## Table of volume per atom and density for crystals that contain selenium

The table lists the volume per atom and density of 9 crystals that contain selenium, calculated with rev-vdW-DF2 in VASP. The column for mean atomic mass follows directly from each formula and involves no calculation of the crystal.

```
crystal      structure  volume per atom (Å³)  density (g/cm³)  mean atomic mass (u)
Zr2HfTiSe8        P2/m                 24.12              6.0                    87
WTeSe             P3m1                 22.99              9.4                   130
ZrPd4Te5Se5       P3m1                 23.23              7.4                   103
PtSe              R-3m                 19.88             11.4                   137
W2Sn2TeSe7        P3m1                 23.66              7.5                   107
HgGeSe            P3m1                 25.69              7.6                   117
Zr4Te6SeS         P3m1                 28.58              6.0                   103
GeSe              Pnma                 23.59              5.3                    76
Sn2TeSe2S         P3m1                 26.66              5.8                    93
```

The density and the mean atomic mass tend to rise together. Where the density is higher, the mean atomic mass is mostly higher. Zr2HfTiSe8 departs from the tendency relative to Sn2TeSe2S: a higher density (6.0 g/cm³ against 5.8 g/cm³) with a lower mean atomic mass (87 u against 93 u). The heavier atoms of Sn2TeSe2S would raise its density. Its volume per atom of 26.66 Å³, against 24.12 Å³ for Zr2HfTiSe8, lowers it by more. Density being mean atomic mass divided by volume per atom, Sn2TeSe2S ends up the less dense crystal.